Films that contain germanium: ionisation energy, electron affinity and band gap

Below are 12 films that contain germanium with their ionisation energy, electron affinity and band gap, all computed at the r2SCAN level using VASP. Prior to these calculations, each structure was relaxed using PBEsol.

```
crystal          crystal structure                              film  ionisation energy (eV)  electron affinity (eV)  band gap (eV)
GeO2(101)                   rutile                             9.7 Å                   7.763                    5.43            2.3
GeSnO4(010)                   Cmmm                             9.8 Å                   7.476                    6.12            1.4
SiGe2F(001)                      –  10 Å, H-capped, F at the surface                   7.239                    6.29            0.9
SiGeO4(001)                P-42_1m                            11.2 Å                   6.776                    5.26            1.5
Ge3N4(0001)                 P6_3/m                             4.6 Å                   6.307                    5.67            0.6
PtGeO3(010)                     Cc                             5.9 Å                   6.151                    5.49            0.7
Ag2GeS3(100)                Cmc2_1                            17.5 Å                   5.758                    4.50            1.3
Si3GeC2(100)                  Imm2                             9.6 Å                   5.504                    4.78            0.7
CdCu2GeSe4(100)              I-42m                             5.7 Å                   5.418                    4.41            1.0
GeSb2Se4(11-20)               R-3m                             7.6 Å                   4.962                    4.14            0.8
SnGeSiC(11-20)                P3m1                             3.7 Å                   4.957                    4.06            0.9
SiGe4Sn(11-20)                P3m1                   6.1 Å, H-capped                   4.806                    3.27            1.5
```

The highest ionisation energy in the table belongs to GeO2(101) (7.763 eV), the lowest to SiGe4Sn(11-20) (4.806 eV). Looking across the table, ionisation energy and electron affinity mostly move together, a higher ionisation energy usually meaning a larger electron affinity.

GeO2(101) runs against this trend: its ionisation energy is higher than that of SiGe2F(001) (7.763 eV against 7.239 eV), yet its electron affinity, at 5.43 eV, is smaller than the 6.29 eV of SiGe2F(001). SiGeO4(001) is another exception: its ionisation energy of 6.776 eV is higher than the 6.151 eV of PtGeO3(010), yet its electron affinity of 5.26 eV is smaller than the 5.49 eV of PtGeO3(010). Taken as a group, the 4 crystals that contain oxygen have a mean ionisation energy of 7.042 eV, while the others have one of 5.619 eV.